## Calculated band gaps of crystals that contain gallium

For 8 crystals that contain gallium, the band gaps were calculated with vdW-DF2, using SIESTA, and are given below. Structural relaxation had been done beforehand with PBEsol. The mean atomic mass in the table was not a result of the calculations but followed from the formula.

```
crystal,structure,band gap (eV),mean atomic mass (u)
Al2GaBN4,P3m1,3.878,23.82
V2AlGaO6,R3,0.000,29.46
Al2GaBP4,P3m1,0.963,32.30
GaInN2,P3m1,0.428,53.14
Al2GaBAs4,P3m1,0.215,54.27
Al2GaBSb4,P3m1,0.000,77.69
GaInSbP,Pmm2,0.000,84.32
Ga2HgSn,Cm,0.000,114.69
```

The series Al2GaBN4 3.878 eV, Al2GaBP4 0.963 eV, Al2GaBAs4 0.215 eV, Al2GaBSb4 0.000 eV differed in one element only, taken from successive rows of one group. Each step down gave a lower band gap. Where the mean atomic mass was higher, the band gap was usually smaller. One counterexample was Al2GaBAs4, whose mean atomic mass of 54.27 u was higher than that of V2AlGaO6, at 29.46 u. Its band gap, 0.215 eV, was nevertheless larger than the 0.000 eV found for V2AlGaO6. Of the crystals in the table, 4 contain boron. Their band gap averaged 1.264 eV, whereas the others averaged 0.107 eV.